### A comparison of volume per atom and density across crystals with the rock-salt structure

The following table lists 6 crystals with the rock-salt structure together with their volume per atom and density, values that were obtained from PBE+SOC calculations carried out in the unnamed code. Unlike the other columns, the mean atomic mass is not calculated but simply follows from the formula of each crystal.

```
crystal  volume per atom (Å³)  mean atomic mass (u)  density (g/cm³)
LaSb                    35.10                 130.3             6.17
SnSb                    29.69                 120.2             6.72
BaB                     29.30                  74.1             4.20
CdTe                    28.84                 120.0             6.91
AgBr                    24.94                  93.9             6.25
LaB                     22.80                  74.9             5.45
```

The largest volume per atom in the table is found for LaSb, namely 35.10 Å³, and the smallest for LaB, namely 22.80 Å³. The volume per atom and the mean atomic mass broadly move together in this set, so that crystals with a larger volume per atom mostly show a higher mean atomic mass as well. The comparison between BaB and AgBr does not fit this picture. The volume per atom of BaB is 29.30 Å³, larger than the 24.94 Å³ of AgBr, but the mean atomic mass of BaB is lower, at 74.1 u compared with 93.9 u. BaB and CdTe share almost the same volume per atom (29.30 Å³ as against 28.84 Å³), and yet the mean atomic mass of BaB, 74.1 u, stands clearly apart from the 120.0 u of CdTe.